Calculated distance to the site's neighbours and change in volume per atom of aluminium-doped crystals

The table below lists the distance to the site's neighbours and change in volume per atom of 12 aluminium-doped crystals, as calculated with LDA in VASP.

| crystal | crystal structure | defect | mean distance to neighbours (Å) | change in volume (%) |
|---|---|---|---|---|
| In | I4/mmm | Al-doped, cell of 27 atoms | 3.212 | −0.9 |
| HgCdTe2 | P3m1 | Al-doped, cell of 36 atoms | 2.643 | −0.3 |
| WSi2 | I4/mmm | Al-doped, cell of 27 atoms | 2.626 | 0.5 |
| MgZn3Se3S | Pm | Al-doped, cell of 32 atoms | 2.435 | 1.5 |
| Si5Sn | C2/m | Al-doped, cell of 36 atoms | 2.422 | −1.0 |
| Si3Sn | R3m | Al-doped, cell of 28 atoms | 2.410 | −1.6 |
| Ga4AsP3 | P-4m2 | Al-doped, cell of 32 atoms | 2.383 | 0.2 |
| GaBP2 | R3m | Al-doped, cell of 28 atoms | 2.266 | 0.2 |
| Hf3TiSi2C6 | P31m | Al-doped, cell of 36 atoms | 2.147 | −0.4 |
| Sc3In2N5 | Immm | Al-doped, cell of 30 atoms | 2.141 | −1.4 |
| SiC | zinc blende | Al-doped, cell of 54 atoms | 1.966 | 0.6 |
| MgZn5O6 | R3 | Al-doped, cell of 48 atoms | 1.788 | 0.1 |

For these crystals, knowing the change in volume per atom tells us little about the distance to the site's neighbours. Among these crystals, Al-doped MgZn3Se3S has the largest change in volume per atom and Al-doped Si3Sn the smallest.